For 13 crystals that contain vanadium, we calculated the maximum atomic spin moments with PBEsol, using VASP 6.6.1, and collect the results here. The mean atomic mass column is taken from the formulas rather than computed.

```json
[
  {"crystal": "VMnCuO4", "structure": "Cmcm", "max. spin moment of an atom (μB)": 4.24, "mean atomic mass (u)": 33.3},
  {"crystal": "Li2VSe2", "structure": "I222", "max. spin moment of an atom (μB)": 1.98, "mean atomic mass (u)": 44.6},
  {"crystal": "Nb3VO8", "structure": "Immm", "max. spin moment of an atom (μB)": 1.76, "mean atomic mass (u)": 38.1},
  {"crystal": "VSe", "structure": "Cmcm", "max. spin moment of an atom (μB)": 2.08, "mean atomic mass (u)": 65.0},
  {"crystal": "VFe2N3", "structure": "P-3m1", "max. spin moment of an atom (μB)": 1.56, "mean atomic mass (u)": 34.1},
  {"crystal": "VP2O7", "structure": "P2_1/c", "max. spin moment of an atom (μB)": 1.00, "mean atomic mass (u)": 22.5},
  {"crystal": "VMnBi2Br2", "structure": "Pm", "max. spin moment of an atom (μB)": 3.85, "mean atomic mass (u)": 113.9},
  {"crystal": "Hf2TaVO8", "structure": "Cmm2", "max. spin moment of an atom (μB)": 1.75, "mean atomic mass (u)": 59.7},
  {"crystal": "VNiAsO6", "structure": "Cc", "max. spin moment of an atom (μB)": 1.52, "mean atomic mass (u)": 31.2},
  {"crystal": "V2FeCo5N2", "structure": "Fmmm", "max. spin moment of an atom (μB)": 1.60, "mean atomic mass (u)": 48.0},
  {"crystal": "Hf2TiVO8", "structure": "P-1", "max. spin moment of an atom (μB)": 0.92, "mean atomic mass (u)": 48.6},
  {"crystal": "HfVO4", "structure": "I4_1md", "max. spin moment of an atom (μB)": 0.99, "mean atomic mass (u)": 48.9},
  {"crystal": "ScVHg", "structure": "I4mm", "max. spin moment of an atom (μB)": 0.60, "mean atomic mass (u)": 98.8}
]
```

In this set, the maximum atomic spin moment is largest for VMnCuO4 (4.24 μB) and smallest for ScVHg (0.60 μB). Here the maximum atomic spin moment does not follow the mean atomic mass in any obvious way.